### Elastic constant C44 and elastic constant C13 for a set of crystals of space group P4/mmm

For 14 crystals of space group P4/mmm, elastic constant C44 and elastic constant C13 were computed with VASP 6.6.1 at the PBE level and are collected below.

```
crystal,C44 (GPa),C13 (GPa)
VMoC2,158.8,151
GaInN2,137.8,128
TiTaCN,164.7,127
Mg2ZnCdO4,84.8,106
Ta3Al5,96.2,94
LaAu3,11.7,69
YPbPO,29.6,40
Li2PbAsN,18.9,28
YPbPS,25.8,21
CaLiMg2,23.6,20
YPbPSe,23.3,18
NaLiCl2,16.1,15
YPbPTe,18.8,14
CsNaAu2,7.8,9
```

Where the elastic constant C13 is higher, the elastic constant C44 is usually higher too. Compared with CaLiMg2, LaAu3 has a higher elastic constant C13 (69 GPa versus 20 GPa) and yet a lower elastic constant C44 (11.7 GPa versus 23.6 GPa).